Crystals that contain manganese compared by net spin moment per atom and band gap on the k-point mesh

This table gives calculated values of the net spin moment per atom and band gap on the k-point mesh for 7 crystals that contain manganese, obtained with r2SCAN in VASP 6.6.1. The crystal structures were relaxed beforehand with PBE+U. A gap below 0.1 eV counts as zero.

<table>
<tr><th>crystal</th><th>net moment per atom (μB)</th><th>gap on the k-point mesh (eV)</th></tr>
<tr><td>Rb2Mn2O3F2 (C2/m)</td><td>0.89</td><td>0.0</td></tr>
<tr><td>MnCuO3 (R-3)</td><td>0.40</td><td>0.0</td></tr>
<tr><td>Ti4Mn2Ag3O13 (C2/m)</td><td>0.32</td><td>0.0</td></tr>
<tr><td>Ti2Mn3CoO8 (I2_12_12_1)</td><td>0.14</td><td>0.7</td></tr>
<tr><td>Mn2Si2Pb2O9 (C222_1)</td><td>0.53</td><td>0.8</td></tr>
<tr><td>MnMoO4 (P2/c)</td><td>0.00</td><td>1.6</td></tr>
<tr><td>Cs4MnNi3F12 (R-3m)</td><td>0.05</td><td>2.9</td></tr>
</table>

As a rule, a larger band gap on the k-point mesh goes with a smaller net spin moment per atom, though not in every case. Compare Mn2Si2Pb2O9 (band gap on the k-point mesh 0.8 eV, net spin moment per atom 0.53 μB) with Ti4Mn2Ag3O13 (band gap on the k-point mesh 0.0 eV, net spin moment per atom 0.32 μB). The band gap on the k-point mesh is larger for Mn2Si2Pb2O9, but the net spin moment per atom is larger, contrary to the tendency. The net spin moment per atom is largest for Rb2Mn2O3F2 (0.89 μB) and smallest for MnMoO4 (0.00 μB).